Computed minimum direct gap, ionisation energy and electron affinity for a set of films that contain mercury

The table below lists the minimum direct gap, ionisation energy and electron affinity of 13 films that contain mercury. All values were calculated with HSE06@PBE using GPAW 26.7.0. These calculations start from structures that had been relaxed with PBE, not with the method used for the values themselves.

| crystal | crystal structure | film | minimum direct gap (eV) | ionisation energy (eV) | electron affinity (eV) |
|---|---|---|---|---|---|
| HgTe(10-10) | P3_221 | 5.5 Å | 1.042 | 4.8 | 3.89 |
| MgZn3CdHgO6(10-10) | – | 10 Å, Hg at the surface | 2.598 | 7.3 | 4.72 |
| Hg3TeS2(110) | – | 7 Å, S at the surface | 0.752 | 6.0 | 5.25 |
| Zn3HgS4(010) | Cm | 7.9 Å | 2.925 | 6.8 | 3.88 |
| Hg3Te2Se(110) | – | 14 Å, Se at the surface | 0.499 | 5.5 | 5.01 |
| Na2HgO2(110) | I4/mmm | 9.8 Å | 3.389 | 6.1 | 2.80 |
| Zn3CdHg2Se6(010) | Cm | 19.0 Å | 1.347 | 6.0 | 4.68 |
| ZnCdHg2S4(010) | Cm | 8.2 Å | 2.072 | 6.5 | 4.44 |
| ZnCdHgTe3(010) | Cm | 9.2 Å | 1.785 | 5.6 | 3.82 |
| Cd3Hg3Te2Se4(11-20) | – | 7 Å, Se at the surface | 1.317 | 5.9 | 4.58 |
| HgWTeO6(100) | P-42_1m | 5.3 Å | 4.428 | 8.3 | 3.86 |
| ZnHgS2(11-20) | R3m | 4.0 Å | 2.818 | 6.7 | 3.84 |
| BaHgO2(11-20) | R-3m | 8.4 Å | 3.956 | 5.4 | 1.73 |

The minimum direct gap of HgWTeO6(100), 4.428 eV, is the largest in the table, while that of Hg3Te2Se(110), 0.499 eV, is the smallest. If we compare the minimum direct gap with the electron affinity, we see a general tendency for a larger minimum direct gap to come with a smaller electron affinity. The tendency is not without exceptions. Compare MgZn3CdHgO6(10-10) with HgTe(10-10): the minimum direct gap of MgZn3CdHgO6(10-10), 2.598 eV, is larger than the 1.042 eV of HgTe(10-10), and yet the electron affinity of MgZn3CdHgO6(10-10), 4.72 eV, is larger than that of HgTe(10-10), 3.89 eV. If we take the 4 crystals that contain oxygen, their mean minimum direct gap is 3.593 eV. For the remaining crystals it is 1.617 eV.